### Maximum atomic spin moment and maximum gap near the Fermi level across point defects in crystals that contain nitrogen

These are calculated values, not measured ones: maximum atomic spin moment and maximum gap near the Fermi level for 8 point defects in crystals that contain nitrogen, computed with PBEsol using Quantum ESPRESSO 7.5. These runs start from structures that had already been relaxed with PBE.

| crystal | crystal structure | defect | max. spin moment of an atom (μB) | max. gap near the Fermi level (eV) |
|---|---|---|---|---|
| AlN | wurtzite | Si-doped, cell of 36 atoms | 0.20 | 1.56 |
| Si3Ge3N8 | Pm | Si vacancy (site 1 of 3), cell of 27 atoms | 0.59 | 2.08 |
| ScAlN2 | P-4m2 | Sc vacancy, cell of 31 atoms | 0.45 | 1.59 |
| Si5GeN8 | I-4 | Si vacancy (site 2 of 2), cell of 27 atoms | 0.45 | 2.81 |
| Ge2SiN4 | Cc | Ge vacancy (site 1 of 2), cell of 27 atoms | 0.48 | 1.63 |
| Si3N4 | P31c | Sb-doped, cell of 28 atoms | 0.14 | 1.52 |
| MgSiN2 | P3m1 | C-doped, cell of 36 atoms | 0.32 | 0.39 |
| ZrHf2N4 | Pm | F interstitial, cell of 29 atoms | 0.42 | 1.84 |

There is a tendency for the maximum atomic spin moment to be larger where the maximum gap near the Fermi level is larger. The Si vacancy in Si5GeN8 and the Ge vacancy in Ge2SiN4 go against this: the maximum gap near the Fermi level of the Si vacancy in Si5GeN8 is larger (2.81 eV against 1.63 eV), yet its maximum atomic spin moment is smaller (0.45 μB against 0.48 μB). The maximum atomic spin moment ranges from 0.14 μB for Sb-doped Si3N4 up to 0.59 μB for the Si vacancy in Si3Ge3N8. The 3 crystals that contain germanium have a mean maximum atomic spin moment of 0.51 μB, against 0.31 μB for the rest. A close match in maximum gap near the Fermi level does not mean a close maximum atomic spin moment. Si-doped AlN and the Sc vacancy in ScAlN2 have 1.56 eV and 1.59 eV, but 0.20 μB and 0.45 μB.